# Calculated band gap and formation energy of crystals of space group R-3m that contain nitrogen

Listed are 10 crystals of space group R-3m that contain nitrogen and their band gap and formation energy. The calculations used HSE06 and were carried out in VASP 6.6.1. The mean atomic mass is given for reference. It is derived from the formula, not computed.

```
crystal   mean atomic mass (u)  band gap (eV)  formation energy (eV/atom)
ZnSiN2                    30.4           3.76                      −0.448
ZnCN2                     26.4           3.46                      −0.049
CdHgC2N4                  49.1           2.62                       0.291
YGaN2                     46.7           2.59                      −0.887
ZnGeN2                    41.5           2.15                       0.149
LiNbN2                    32.0           1.98                      −0.861
ZnSnN2                    53.0           1.97                       0.243
HgCN2                     60.2           1.80                       0.524
GaInN2                    53.1           1.76                       0.121
SrHfN2                    73.5           1.17                      −1.496
```

The band gap mostly runs against the mean atomic mass. A higher mean atomic mass usually comes with a smaller band gap. Not every crystal fits. CdHgC2N4 has the higher mean atomic mass (49.1 u, against 32.0 u for LiNbN2) but the larger band gap (2.62 eV, against 1.98 eV). Of the crystals listed, 4 contain zinc. Their mean band gap is 2.83 eV, while the remaining crystals average 1.99 eV. At one end of the band gap column stands ZnSiN2 with 3.76 eV. At the other end stands SrHfN2 with 1.17 eV. Down the group, the band gap does not move in one direction: ZnCN2 3.46 eV, ZnSiN2 3.76 eV, ZnGeN2 2.15 eV, ZnSnN2 1.97 eV.